## Computed mean nearest-neighbour distance and band gap for single layers

The table lists the mean nearest-neighbour distance and band gap of 9 single layers, calculated with r2SCAN in VASP.

| crystal | mean nearest-neighbour distance (Å) | band gap (eV) |
|---|---|---|
| HfSnO3 | 2.09 | 3.962 |
| Sn2SbPCl2 | 2.44 | 1.102 |
| ScGe2SbS5 | 2.63 | 0.959 |
| SnPbBi4Te8 | 3.06 | 0.229 |
| Mn2AsPS6 | 2.25 | 0.172 |
| Ge2SnTeSe3S2 | 2.54 | 0.000 |
| Hf2Ta2TeSe3S4 | 2.55 | 0.000 |
| PtS | 2.32 | 0.000 |
| NbSnSe4 | 2.63 | 0.000 |

Averaged over the 5 crystals that contain sulfur, the band gap is 0.226 eV, against 1.323 eV for the rest. The band gap and the mean nearest-neighbour distance show no clear relation in this table.